The table below lists the volume per atom, bulk modulus and band gap of 15 crystals that contain barium, as calculated with PBE in VASP.

```
crystal               structure  volume per atom (Å³)  bulk modulus (GPa)  band gap (eV)
Ba3CaH8                   Pm-3m                 18.97               30.80           0.61
Ba2NaLiPd2H6              P-3m1                 15.73               36.49           1.28
BaIn2As2               P6_3/mmc                 31.40               40.92           0.00
Ba2O3                    I4_1md                 19.76               55.17           2.96
BaTiSnPbO6                 Imm2                 15.14               56.29           2.48
BaCdO2                   P4/mmm                 18.35               80.28           0.00
BaNb2O6                   P-31m                 16.02               86.80           3.41
BaSrTiPbO6                 Pmm2                 14.70               92.04           1.18
BaCd3O4                   Pm-3m                 16.08               96.21           0.00
BaPbO3         cubic perovskite                 16.58               97.05           0.00
BaSrMgWO6                 F-43m                 13.30              126.36           2.83
Ba4ZrHfSn2O12            I4/mmm                 14.85              144.81           1.93
Ba2Ta2O7                  Fd-3m                 15.00              152.71           1.15
BaCaRu2O6                 Fm-3m                 12.63              158.40           0.00
Ba2ZrNbO6                 Fm-3m                 14.53              159.18           0.00
```

Crystals with a higher bulk modulus mostly have a smaller volume per atom. The tendency has exceptions. One is BaCdO2, which has a higher bulk modulus than Ba2NaLiPd2H6 (80.28 GPa against 36.49 GPa) but a volume per atom of 18.35 Å³, larger than the 15.73 Å³ of Ba2NaLiPd2H6.

Another counter-example is provided by BaPbO3 and BaTiSnPbO6. Of the two, BaPbO3 has the higher bulk modulus (97.05 GPa against 56.29 GPa), but its volume per atom (16.58 Å³) is larger than that of BaTiSnPbO6 (15.14 Å³). Of all the crystals listed, Ba2ZrNbO6 has the highest bulk modulus (159.18 GPa) and Ba3CaH8 the lowest (30.80 GPa).

The band gaps obtained with PBE are, in most cases, smaller than the measured ones.